# Crystals that contain selenium: density and mean nearest-neighbour distance

We worked through 9 crystals that contain selenium in UPET 0.3.1, computing the density and mean nearest-neighbour distance of each with PET-OMAD-S, and the results went into the table below.

| crystal | density (g/cm³) | mean nearest-neighbour distance (Å) |
|---|---|---|
| CdPb2SeS2 (P-3m1) | 7.61 | 2.86 |
| Cd5Te3Se2 (I-4m2) | 5.77 | 2.72 |
| ScGe2Sb3Te4Se4 (Cm) | 5.86 | 2.72 |
| Ga3Ge2BiSe8 (C222) | 6.13 | 2.54 |
| GeSnSe2 (R-3m) | 6.10 | 2.84 |
| Ga2CuPSeS (C222_1) | 4.80 | 2.31 |
| Zn4SeS3 (Amm2) | 4.54 | 2.33 |
| GaAuTeSe (R3m) | 7.23 | 2.50 |
| LiGaSiSe4 (I-4) | 4.13 | 2.34 |

For mean nearest-neighbour distance, the range ran from 2.31 Å for Ga2CuPSeS up to 2.86 Å for CdPb2SeS2. On the whole, mean nearest-neighbour distance and density moved together here. Where the mean nearest-neighbour distance was larger, the density was mostly higher. One exception was Cd5Te3Se2 against GaAuTeSe. Cd5Te3Se2 had the larger mean nearest-neighbour distance (2.72 Å against 2.50 Å), yet its density was lower, 5.77 g/cm³ against 7.23 g/cm³.